Calculations with revPBE, carried out in Quantum ESPRESSO, give the electron affinity, ionisation energy and band gap of the 6 films with (100) faces listed below. The crystal structures had been relaxed beforehand with PBE.

<table>
<tr><th>crystal</th><th>crystal structure</th><th>film</th><th>electron affinity (eV)</th><th>ionisation energy (eV)</th><th>band gap (eV)</th></tr>
<tr><td>AlGa2InO6(100)</td><td>–</td><td>12 Å, In at the surface</td><td>4.1</td><td>6.47</td><td>2.4</td></tr>
<tr><td>Si2Sn(100)</td><td>C2/m</td><td>12.3 Å, H-capped</td><td>3.8</td><td>4.39</td><td>0.6</td></tr>
<tr><td>AlGaO3(100)</td><td>–</td><td>12 Å, Al at the surface</td><td>3.6</td><td>6.69</td><td>3.1</td></tr>
<tr><td>SiGe2(100)</td><td>I-4m2</td><td>8.0 Å, H-capped</td><td>3.2</td><td>4.51</td><td>1.3</td></tr>
<tr><td>ScAlGa2O6(100)</td><td>–</td><td>12 Å, Sc at the surface</td><td>2.9</td><td>6.38</td><td>3.4</td></tr>
<tr><td>KLaPdO3(100)</td><td>C2/m</td><td>19.6 Å</td><td>2.4</td><td>2.73</td><td>0.3</td></tr>
</table>

Of all the entries, ScAlGa2O6(100) reaches the largest band gap and KLaPdO3(100) the smallest band gap, at 3.4 eV and 0.3 eV respectively. Where the ionisation energy is higher, the band gap is mostly larger too. Compared with ScAlGa2O6(100), AlGa2InO6(100) has the higher ionisation energy (6.47 eV against 6.38 eV). Even so, its band gap is smaller: 2.4 eV against 3.4 eV.